### Computed effective hole mass, effective electron mass and band gap for crystals of four elements

Calculated with PBEsol in GPAW, the effective hole mass, effective electron mass and band gap of 6 crystals of four elements are summarized in the following table. All calculations were performed on structures relaxed beforehand with LDA. From the formula alone, the mean atomic mass is fixed, so it is not a computed result.

| crystal | structure | hole mass (mₑ) | electron mass (mₑ) | band gap (eV) | mean atomic mass (u) |
|---|---|---|---|---|---|
| SrTi2PbO6 | Fm-3m | 0.94 | 0.58 | 1.92 | 48.7 |
| Li2NbBiO6 | R-3 | 1.99 | 0.69 | 1.66 | 41.2 |
| AlGa6InAs8 | I-42m | 0.10 | 0.04 | 0.68 | 72.5 |
| K2PtSeS | Pmmm | 1.32 | 0.56 | 0.95 | 76.9 |
| MgZn3Cd2Se6 | P31m | 0.28 | 0.10 | 1.13 | 76.6 |
| Be3CdSe3S | R3m | 0.47 | 0.82 | 2.70 | 51.1 |

Across the table, effective electron mass and band gap broadly rise together. For Li2NbBiO6 and SrTi2PbO6, the trend does not hold: the effective electron mass is 0.69 mₑ for Li2NbBiO6 and 0.58 mₑ for SrTi2PbO6, whereas the band gap is 1.66 eV and 1.92 eV, respectively, so the band gap of Li2NbBiO6 is smaller. The band gap ranges from 0.68 eV for AlGa6InAs8 to 2.70 eV for Be3CdSe3S. Not all of these crystals are necessarily accessible, since calculations of this kind do not address whether they can be made, and some exist only on paper.